### Results for crystals with the Heusler structure: density, elastic constant C44 and elastic constant C12

This table covers 11 crystals with the Heusler structure. For each it gives density, elastic constant C44 and elastic constant C12, as calculated with PBEsol using Quantum ESPRESSO.

| crystal | density (g/cm³) | C44 (GPa) | C12 (GPa) |
|---|---|---|---|
| Mg2AgSb | 5.53 | 19.5 | 40 |
| Ca2AgSb | 5.02 | 28.5 | 28 |
| Mg2AuAs | 7.27 | 29.0 | 47 |
| NaAg2Sb | 7.49 | 40.2 | 62 |
| YCu2Pb | 9.58 | 40.3 | 73 |
| TaV2W | 13.19 | 47.3 | 175 |
| LiIn2Pd | 8.27 | 59.2 | 75 |
| LiGa2Rh | 7.74 | 86.7 | 115 |
| LiGa2Ir | 10.36 | 88.6 | 131 |
| TaGaNi2 | 11.89 | 94.3 | 208 |
| Ga2IrRu | 13.34 | 105.3 | 168 |

Of these crystals, Ga2IrRu has the highest density, at 13.34 g/cm³. Ca2AgSb has the lowest density, at 5.02 g/cm³. In general, the higher the elastic constant C12, the higher the density. Not every pair fits. For LiGa2Rh the elastic constant C12 is 115 GPa, for YCu2Pb it is 73 GPa, so LiGa2Rh has the higher elastic constant C12. Its density, 7.74 g/cm³, is still lower than that of YCu2Pb, 9.58 g/cm³. Of these crystals, 3 contain silver. Their mean density is 6.01 g/cm³, against 10.21 g/cm³ for the others.